The table below collects the net spin moments per atom for 13 crystals that contain fluorine, computed with r2SCAN in VASP. For the structures, we used ones already relaxed with PBE+U, a separate method from the one used here. The mean atomic mass column isn't a calculated result, since it simply follows from the formula.

| crystal | structure | mean atomic mass (u) | net moment per atom (μB) |
|---|---|---|---|
| Ba2MnO3F | P4/nmm | 57 | 0.57 |
| Cr2TlPbF9 | C2/c | 53 | 0.00 |
| Cs3NaFe2F8 | C2 | 49 | 0.57 |
| CsRb2Fe2F9 | P6_3/mmc | 42 | 0.71 |
| Rb3VF8 | P6_3mc | 38 | 0.00 |
| LiCr2PbF9 | C2/c | 38 | 0.00 |
| RbFeCuF5 | Imma | 37 | 0.62 |
| NaMnPdF6 | P4_2nm | 33 | 0.44 |
| CaNi2F8 | I422 | 28 | 0.18 |
| NaCoF4 | Pbcn | 26 | 0.00 |
| Na2CaCrF7 | Ima2 | 25 | 0.27 |
| RbBe3CoF9 | P-6c2 | 24 | 0.21 |
| LiMnOF2 | C2/c | 23 | 0.80 |

Knowing the net spin moment per atom of one of these crystals wouldn't let us guess its mean atomic mass with any confidence.